**Films with (111) faces that contain germanium: maximum atomic spin moment, density of states near the Fermi level and work function**

For 6 films with (111) faces that contain germanium, maximum atomic spin moment, density of states near the Fermi level and work function were calculated with PBEsol, using VASP. The results are collected below.

| crystal | crystal structure | film | max. spin moment of an atom (μB) | DOS within 0.2 eV of the Fermi level (states/eV per atom) | work function (eV) |
|---|---|---|---|---|---|
| Fe3Os3Ge2(111) | – | 8 Å, Os at the surface | 2.1 | 1.17 | 4.8 |
| La2MnGa3Ge3(111) | – | 10 Å, Ge at the surface | 2.9 | 0.35 | 3.9 |
| Fe3Pt3Ge2(111) | – | 8 Å, Pt at the surface | 2.3 | 0.67 | 5.0 |
| Fe3Ni3Ge2(111) | – | 8 Å, Ni at the surface | 2.1 | 1.11 | 4.8 |
| Mn3Ge(111) | Cu3Au type | 8.3 Å | 2.2 | 1.29 | 4.7 |
| Fe3Ge(111) | Cu3Au type | 4.2 Å | 2.3 | 1.11 | 4.8 |

At 1.29 states/eV per atom, the density of states near the Fermi level of Mn3Ge(111) is the highest in the table. At 0.35 states/eV per atom, that of La2MnGa3Ge3(111) is the lowest. Most crystals with a higher density of states near the Fermi level have a smaller maximum atomic spin moment, with some exceptions. The trend does not always hold. Mn3Ge(111) has a higher density of states near the Fermi level than Fe3Ni3Ge2(111) (1.29 states/eV per atom against 1.11 states/eV per atom), yet its maximum atomic spin moment is larger: 2.2 μB compared with 2.1 μB.